### Sheets that contain bromine: band gap and energy above the bulk

The table below lists the band gap and energy above the bulk of 11 sheets that contain bromine, all calculated with LDA in CP2K 2026.2.

| crystal | form | band gap (eV) | energy above the bulk (J/m²) |
|---|---|---|---|
| MoAsBr | 4 layers | 0.000 | 0.75 |
| Zn2PBr | 2 layers | 0.000 | 0.20 |
| LaBr2 | single layer | 0.000 | 0.15 |
| TiBrO | single layer | 0.000 | 0.17 |
| Hg2PBr | single layer | 0.000 | 0.23 |
| CrBrO | 2 layers | 0.266 | 0.16 |
| CrGaS2Br2 | single layer | 0.272 | 0.16 |
| Ti2BrN2Cl | single layer | 0.497 | 0.17 |
| CrBr3 | single layer | 1.438 | 0.15 |
| ZrBrN | 2 layers | 1.733 | 0.15 |
| CdBr2 | 3 layers | 2.821 | 0.13 |

Crystals with a larger band gap tend to have a lower energy above the bulk, although the trend is not without exceptions. Ti2BrN2Cl and LaBr2 run counter to this tendency. Ti2BrN2Cl has the larger band gap of the two, 0.497 eV against 0.000 eV, but a higher energy above the bulk, 0.17 J/m² against 0.15 J/m².